**Surface energy and mean nearest-neighbour distance of films with (100) faces that contain copper**

This table lists the surface energy and mean nearest-neighbour distance of 9 films with (100) faces that contain copper. We calculate all values with PET-OMAD-S in UPET 0.3.1.

```
crystal	crystal structure	film	surface energy (J/m²)	mean nearest-neighbour distance (Å)
Cu2AuSn(100)	Ama2	4.3 Å	0.978	2.588
LaCu2Sn2(100)	P4/nmm	6.8 Å	0.892	2.676
CuAu3Sn4(100)	C2/m	5.5 Å	0.969	2.640
AlCu(100)	C2/m	3.9 Å	1.456	2.431
KCu3S2(100)	C2/m	6.6 Å	0.308	2.330
Cu3Sn(100)	Pmmn	6.4 Å	1.021	2.585
Al4CuPt(100)	I422	6.1 Å	1.475	2.489
Al2Cu(100)	I4/mcm	9.0 Å	1.469	2.480
TiAl2Cu(100)	Pmn2_1	8.2 Å	1.742	2.581
```

The surface energy and the mean nearest-neighbour distance show no clear relation in this table. The mean nearest-neighbour distance ranges from 2.330 Å for KCu3S2(100) to 2.676 Å for LaCu2Sn2(100).